Calculated volume per atom, maximum atomic spin moment and formation energy for 12 crystals that contain vanadium follow. Method: PBE+D3(BJ), program: GPAW 26.7.0.

```
crystal,volume per atom (Å³),max. spin moment of an atom (μB),formation energy (eV/atom)
VSn2Te3Se3 (P3m1),25.55,1.471,-0.2551
VSn2Te3SeS2 (P3m1),24.84,1.440,-0.3114
VPt3Se8 (P-3m1),19.97,1.580,-0.3912
VSe2 (Pa-3),19.34,2.280,-0.5111
Nb3VTe4Se4 (P3m1),22.27,0.757,-0.6116
V2Mo2Se3S5 (P3m1),17.85,0.754,-0.8870
TaVSe2S2 (P3m1),19.09,0.800,-0.9090
TiV3Se4S4 (P-6m2),18.35,0.823,-0.9139
Nb3VSe4S4 (P-3m1),19.02,0.684,-0.9579
Ti3VS8 (P2/m),17.45,0.808,-1.3018
VCl3 (R-3),21.82,1.793,-1.3457
ZrVO4 (P-3m1),12.65,1.099,-2.5749
```

VSn2Te3Se3 has the largest volume per atom, 25.55 Å³. ZrVO4 has the smallest, 12.65 Å³. Crystals with a higher formation energy mostly have a larger volume per atom as well. An exception: V2Mo2Se3S5 has a higher formation energy than VCl3 (-0.8870 eV/atom, -1.3457 eV/atom), while its volume per atom of 17.85 Å³ is smaller than the 21.82 Å³ of VCl3. The 3 crystals that contain tellurium have a mean volume per atom of 24.22 Å³. The others average 18.39 Å³.